## Table of effective hole masses for crystals that contain phosphorus

This table contains calculated values of effective hole masses for 8 crystals that contain phosphorus. The calculations used MS2 and were carried out in GPAW 26.7.0. Structural relaxation was performed separately, with r2SCAN. The mean atomic mass is not a calculated result. It follows directly from the chemical formula.

\begin{tabular}{lrrr}
\hline
crystal & structure & mean atomic mass (u) & hole mass (mₑ) \\
\hline
Al2Ga4As3P3 & P1 & 54 & 0.290 \\
AlB2SbP2 & P3m1 & 39 & 0.314 \\
Al8AsP7 & Cm & 32 & 0.370 \\
AlPO4 & I-4 & 20 & 4.062 \\
Al4AsP3 & Pm & 34 & 0.429 \\
Al2Ga4AsP5 & P1 & 47 & 0.332 \\
Al2SbP & P3m1 & 52 & 0.294 \\
AlGa3P4 & Cm & 45 & 0.271 \\
\hline
\end{tabular}

Crystals with a larger effective hole mass mostly have a lower mean atomic mass. Compare Al2SbP (effective hole mass 0.294 mₑ, mean atomic mass 52 u) with AlGa3P4 (effective hole mass 0.271 mₑ, mean atomic mass 45 u). Here the crystal with the larger effective hole mass has the higher mean atomic mass.